# Calculated elastic constant C12 and net spin moment per atom for crystals that contain ruthenium

Calculations with PBEsol in the unnamed code give the elastic constant C12 and net spin moment per atom of 12 crystals that contain ruthenium. The table collects the results.

```
crystal,structure,C12 (GPa),net moment per atom (μB)
Ba2RuPbO6,P4/mmm,57.22,0.273
FeCoRuSi,F-43m,198.02,1.139
Ta2CoRu,P4/mmm,186.61,0.315
ZrRuN2,P4/mmm,310.45,0.117
Ni2Ru2SiGe,P4mm,252.64,0.233
FeRu2Sn,Heusler,176.44,1.026
Sr3Zr2RuO9,P-3m1,109.60,0.133
Ba2TlRuO6,Fm-3m,83.75,0.300
TaRuGe2,Heusler,176.39,0.322
VRuGe2,Heusler,136.06,0.630
AlCoCuRu,P4mm,181.75,0.401
TaFeRu2,Heusler,199.54,1.139
```

The table gives no sign of a clear link between the net spin moment per atom and the elastic constant C12. Consider the 3 crystals that contain iron. Their mean net spin moment per atom is 1.101 μB. The remaining crystals average 0.303 μB.